### Distance to the site's neighbours and change in volume per atom of point defects in crystals that contain tellurium

Calculated with rev-vdW-DF2 in VASP: distance to the site's neighbours and change in volume per atom of 10 point defects in crystals that contain tellurium.

| crystal | crystal structure | defect | mean distance to neighbours (Å) | change in volume (%) |
|---|---|---|---|---|
| Ge2Sb4Te5Se3 | Pm | Sn-doped, cell of 28 atoms | 3.03 | -0.69 |
| BiSbTe2Se | Pm | 12.5% As | 3.01 | -3.64 |
| Te | P3_221 | 3.7% Sb | 2.95 | 2.58 |
| TiMoTe3Se | P3m1 | Nb-doped, cell of 24 atoms | 2.78 | 0.17 |
| GaTlTeSe | R3m | Bi-doped, cell of 28 atoms | 2.73 | 0.29 |
| MoTeSe | P-6m2 | 25% Nb | 2.69 | 1.55 |
| Ga2TeSe | P6_3mc | Sb-doped, +0.8% biaxial strain in the (0001) plane, cell of 32 atoms | 2.64 | -0.65 |
| MoTeS | P-6m2 | Se-doped, cell of 24 atoms | 2.57 | 0.92 |
| WMoTe2S2 | P-6m2 | Cl-doped, cell of 24 atoms | 2.55 | 1.13 |
| Mo4Te7S | P3m1 | 4.76% Cl | 2.49 | -1.12 |

Here the distance to the site's neighbours varies without a clear connection to the change in volume per atom. 2.58 % for Te with 3.7% Sb is the largest change in volume per atom listed. The smallest is -3.64 %, for BiSbTe2Se with 12.5% As.